Below, the elastic constant C33, Young's modulus and minimum optical phonon frequency of 6 crystals of space group I422 are shown. These values were obtained from PET-MAD-S 1.6 calculations in UPET 0.3.1.

```
crystal  C33 (GPa)  Young's modulus (GPa)  min. optical phonon at Γ (cm⁻¹)
In4CuAg       90.1                     39                             49.3
Al4CuRh      143.3                     52                            140.1
Nb2Se8I       82.4                     22                             35.2
Al4CuIr      228.0                     87                            144.3
ZnAl4Cu      182.9                    109                            138.6
V2Se8I       106.9                     22                             30.2
```

At the top of the range in minimum optical phonon frequency stands Al4CuIr, with 144.3 cm⁻¹. At the bottom stands V2Se8I, with 30.2 cm⁻¹. When the crystals are compared, a higher minimum optical phonon frequency is usually matched by a higher Young's modulus. Against this tendency, the Young's modulus of Al4CuRh (52 GPa) is lower than that of ZnAl4Cu (109 GPa), although Al4CuRh has a higher minimum optical phonon frequency (140.1 cm⁻¹ against 138.6 cm⁻¹). Compare Al4CuRh and ZnAl4Cu. Their minimum optical phonon frequency is close (140.1 cm⁻¹, 138.6 cm⁻¹). Their Young's modulus clearly differs (52 GPa, 109 GPa). If only the 3 crystals that contain aluminium are taken, the mean minimum optical phonon frequency is 141.0 cm⁻¹. For the others, the mean is 38.2 cm⁻¹.